Calculated band gap, effective electron mass and effective hole mass for crystals that contain oxygen

For 7 crystals that contain oxygen the table gives band gap, effective electron mass and effective hole mass. The numbers were calculated with RPBE, run in GPAW. Before these calculations, the structures had been relaxed with PBEsol.

| crystal | structure | band gap (eV) | electron mass (mₑ) | hole mass (mₑ) |
|---|---|---|---|---|
| Ba2ZrHfO6 | Fm-3m | 3.44 | 0.488 | 1.216 |
| MgTa2O6 | P-42_1m | 3.28 | 1.321 | 2.197 |
| HfGeO4 | P-42_1m | 2.68 | 0.445 | 1.971 |
| TiGeO4 | P-42_1m | 1.61 | 1.451 | 1.708 |
| LuGaO3 | P6_3/mmc | 2.53 | 0.331 | 1.181 |
| Cu2O | Pn-3m | 0.59 | 0.944 | 0.363 |
| CrIn2O6 | P-31m | 0.52 | 1.362 | 0.849 |

As the effective hole mass goes up, the band gap mostly goes up with it. The trend fails for HfGeO4 and Ba2ZrHfO6. HfGeO4 leads in effective hole mass, 1.971 mₑ to 1.216 mₑ, and yet its band gap of 2.68 eV is smaller than the 3.44 eV of Ba2ZrHfO6. Ba2ZrHfO6 has the largest band gap in the table, 3.44 eV, while CrIn2O6 has the smallest, 0.52 eV.